We ran MS1 calculations in VASP 6.6.1 for 6 elemental crystals, and the table gives their mean nearest-neighbour distance and density.

\begin{tabular}{lrrr}
\hline
crystal & structure & mean nearest-neighbour distance (Å) & density (g/cm³) \\
\hline
Si & I4/mmm & 2.35 & 2.19 \\
Si & diamond & 2.36 & 2.31 \\
Ge & I4/mmm & 2.44 & 5.04 \\
W & Pm-3n & 2.59 & 19.15 \\
Sn & diamond & 2.84 & 5.60 \\
Au & fcc & 2.88 & 19.38 \\
\hline
\end{tabular}

In most pairs, the crystal with the higher density also has the larger mean nearest-neighbour distance. Compare W with Sn. With 19.15 g/cm³, W has a higher density than Sn (5.60 g/cm³), and still its mean nearest-neighbour distance of 2.59 Å is smaller than that of Sn, which is 2.84 Å.